**Calculated values of density, mean nearest-neighbour distance, band gap and formation energy for crystals that contain lanthanum**

The table reports density, mean nearest-neighbour distance, band gap and formation energy for 16 crystals that contain lanthanum. These values were not measured but calculated, with PBE in Quantum ESPRESSO 7.5.

| crystal | structure | density (g/cm³) | mean nearest-neighbour distance (Å) | band gap (eV) | formation energy (eV/atom) |
|---|---|---|---|---|---|
| Sr2LaIn | Heusler | 4.655 | 3.68 | 0.000 | 0.032 |
| NaLaBi | I4/mmm | 5.604 | 3.30 | 0.000 | -0.466 |
| LaMg2 | cubic Laves | 3.667 | 3.29 | 0.000 | -0.127 |
| La2ZnAu | P4/mmm | 8.343 | 3.27 | 0.000 | -0.546 |
| CaLa4HgSe8 | I-4 | 6.308 | 2.95 | 0.430 | -1.712 |
| LaAlAu3Ge | P2/m | 11.111 | 2.80 | 0.000 | -0.562 |
| LaCoSi | P4/nmm | 6.229 | 2.57 | 0.000 | -0.663 |
| LaPb2PS6 | C2/m | 5.343 | 2.46 | 0.000 | -0.580 |
| LaFeAsO | P4/nmm | 6.787 | 2.36 | 0.000 | -1.783 |
| LaLuO3 | P3m1 | 8.209 | 2.26 | 4.223 | -3.445 |
| LaSn2PbO6 | R32 | 7.657 | 2.22 | 0.000 | -1.825 |
| La3Ti2N3O4 | Immm | 6.342 | 2.16 | 0.999 | -2.485 |
| NaLaHfTiO6 | F-43m | 6.246 | 2.14 | 2.435 | -3.075 |
| La2VMnO6 | Fm-3m | 6.616 | 2.10 | 0.000 | -2.662 |
| La2AlBiO6 | R-3 | 7.138 | 2.09 | 2.010 | -2.660 |
| La2AlFeO6 | C2/m | 6.388 | 2.03 | 0.671 | -2.815 |

The formation energy is highest for Sr2LaIn (0.032 eV/atom) and lowest for LaLuO3 (-3.445 eV/atom). In most cases, the formation energy is higher where the mean nearest-neighbour distance is larger. Counter to the trend, LaLuO3 shows a formation energy of -3.445 eV/atom, which is lower than the -2.660 eV/atom found for La2AlBiO6, even though LaLuO3 has the larger mean nearest-neighbour distance (2.26 Å against 2.09 Å). In the comparison of CaLa4HgSe8 with LaPb2PS6, a similar deviation is observed. The larger mean nearest-neighbour distance is found for CaLa4HgSe8, with 2.95 Å against 2.46 Å, while the formation energy of CaLa4HgSe8, -1.712 eV/atom, is lower than the -0.580 eV/atom calculated for LaPb2PS6. Nearly matching mean nearest-neighbour distances (2.26 Å and 2.22 Å) are found for LaLuO3 and LaSn2PbO6, yet their formation energies of -3.445 eV/atom and -1.825 eV/atom are clearly distinct. Averaged over the 8 crystals that contain oxygen, the formation energy is -2.594 eV/atom. For the other crystals, the average is -0.578 eV/atom. Band gaps obtained with PBE usually fall below the measured values.